All entries in the table below, the change in volume per atom, distance to the site's neighbours and substitution energy of 16 bromine-doped crystals, are results of calculations with PET-OMat-S+D3(BJ) performed in UPET 0.3.1.

| crystal | crystal structure | defect | change in volume (%) | mean distance to neighbours (Å) | substitution energy (eV) |
|---|---|---|---|---|---|
| Zn2In2S5 | R3m | Br-doped, cell of 36 atoms | 1.4 | 2.430 | 0.08 |
| WMoSe2S2 | P3m1 | Br-doped, cell of 24 atoms | 1.1 | 2.586 | 0.86 |
| WMo2Se3S3 | Cm | Br-doped, cell of 27 atoms | 0.3 | 2.590 | 0.51 |
| MoTeSe | P-6m2 | Br-doped, cell of 24 atoms | 1.0 | 2.611 | 0.61 |
| Zn3Cd2SeS4 | R3m | Br-doped, cell of 30 atoms | 2.7 | 2.724 | 0.89 |
| Zr2TeSO2 | P2_1 | Br-doped, cell of 24 atoms | 1.1 | 2.767 | 0.57 |
| Mg2TeSe | P-4m2 | Br-doped, cell of 32 atoms | -0.5 | 2.775 | -0.22 |
| ZrHf2Se4S2 | Cm | Br-doped, cell of 27 atoms | 0.7 | 2.799 | 0.03 |
| AlInS3 | R3c | Br-doped, cell of 30 atoms | 1.8 | 2.812 | 0.33 |
| PtSnSe2S2 | Pm | Br-doped, cell of 24 atoms | 1.3 | 2.822 | -0.34 |
| In4Se3S | P3m1 | Br-doped, cell of 32 atoms | 1.7 | 2.835 | 0.29 |
| HfPtSe2S2 | Pm | Br-doped, cell of 24 atoms | 0.8 | 2.854 | -0.48 |
| HfSnS4 | Imma | Br-doped, cell of 24 atoms | 2.1 | 2.874 | -0.71 |
| In4Te2SeS | P3m1 | Br-doped, cell of 32 atoms | 2.1 | 2.879 | 0.14 |
| Bi3Te2Se | P3m1 | Br-doped, cell of 36 atoms | 1.0 | 3.084 | -0.36 |
| ZrGeTe | P4/nmm | Br-doped, cell of 24 atoms | -0.2 | 3.224 | -0.14 |

The distance to the site's neighbours and the substitution energy broadly run against each other: where the distance to the site's neighbours is larger, the substitution energy is usually lower. One exception is Br-doped Zr2TeSO2: its distance to the site's neighbours of 2.767 Å is larger than that of Br-doped Zn2In2S5 (2.430 Å), but its substitution energy, 0.57 eV, is higher than the 0.08 eV of Br-doped Zn2In2S5. The 3 crystals that contain molybdenum have a mean substitution energy of 0.66 eV, the others one of 0.01 eV. Compare Br-doped In4Se3S and Br-doped HfPtSe2S2: the distance to the site's neighbours is 2.835 Å and 2.854 Å, nearly identical, whereas the substitution energy is 0.29 eV and -0.48 eV.